This table covers 13 crystals of three elements. Its columns give the formation energies, computed with LDA using GPAW. The mean atomic mass is given by the composition. The calculations do not produce it.

| crystal | mean atomic mass (u) | formation energy (eV/atom) |
|---|---|---|
| Ni4CuSn5 (P4/m) | 89 | 0.039 |
| Ti3NbPt2 (Pmc2_1) | 104 | -0.566 |
| YSc2N3 (C2/m) | 37 | -2.187 |
| LuAuGe (P6_3mc) | 148 | -0.844 |
| SrCN2 (R-3m) | 32 | -1.013 |
| Au2HgSn (P-6m2) | 178 | -0.124 |
| Hf2SiN4 (Pm) | 63 | -1.459 |
| HgSnS2 (P-4m2) | 96 | -0.192 |
| GaAlN2 (I-42d) | 31 | -1.192 |
| Ta2ZnMo (Heusler) | 131 | 0.057 |
| GaInSe2 (I4/mcm) | 86 | -0.458 |
| Si5PbN8 (Pm) | 33 | -0.900 |
| NbAl3Pt2 (Pmc2_1) | 94 | -0.650 |

Ta2ZnMo has the highest formation energy here, 0.057 eV/atom. YSc2N3 has the lowest, -2.187 eV/atom. Put the formation energy next to the mean atomic mass. Where the formation energy is higher, the mean atomic mass is mostly higher as well. Compare Ni4CuSn5 with LuAuGe. The formation energy is 0.039 eV/atom for Ni4CuSn5 and -0.844 eV/atom for LuAuGe. The mean atomic mass is 89 u for Ni4CuSn5 and 148 u for LuAuGe. So here the trend breaks, since the mean atomic mass of Ni4CuSn5 is lower. Now split the table. 5 crystals contain nitrogen. Their mean formation energy is -1.350 eV/atom. The others average -0.342 eV/atom.